**Computed minimum direct gaps for crystals of two elements**

Listed here are 19 crystals of two elements together with their minimum direct gaps, which were computed with r2SCAN+rVV10 using VASP. The geometries were taken from an earlier relaxation with PBE. The mean atomic mass needs no calculation of the crystal and is obtained from the formula alone.

```
crystal    structure  minimum direct gap (eV)  mean atomic mass (u)
CO2           P6_222                    6.850                  14.7
Al2O3           Ia-3                    6.013                  20.4
SiO2          rutile                    5.935                  20.0
Y2O3            Ia-3                    4.555                  45.2
ZrO2          Pca2_1                    4.497                  41.1
ZrO2          rutile                    4.034                  41.1
SiC           P6_3mc                    3.740                  20.0
ZnS           P6_3mc                    2.539                  48.7
SnO2          P6_222                    2.467                  50.2
AlAs     zinc blende                    2.351                  51.0
SnO2          rutile                    1.323                  50.2
Si7Ge3           R3m                    1.143                  41.4
Cs2Se3        Cmc2_1                    1.057                 100.5
Si13Ge3           Pm                    0.873                  36.4
K3Sb        P6_3/mmc                    0.727                  59.8
Si3Sn             R3                    0.655                  50.7
Si5Ge3          P3m1                    0.561                  44.8
SiGe3             Cm                    0.227                  61.5
Si2Sn          P-3m1                    0.207                  58.3
```

At one end of the range stands CO2, whose minimum direct gap of 6.850 eV is the largest in the table, and at the other end Si2Sn, with 0.207 eV. There is a general tendency for the mean atomic mass to be lower in crystals whose minimum direct gap is larger.

The tendency does not hold for every pair. ZnS has the larger minimum direct gap (2.539 eV against 0.873 eV for Si13Ge3), yet its mean atomic mass of 48.7 u is higher than that of Si13Ge3, at 36.4 u. AlAs and Si5Ge3 likewise depart from the tendency, since AlAs has the larger minimum direct gap (2.351 eV versus 0.561 eV) while its mean atomic mass of 51.0 u is higher than the 44.8 u found for Si5Ge3. A mean minimum direct gap of 4.459 eV is found for the 8 crystals that contain oxygen, against 1.280 eV for all other entries.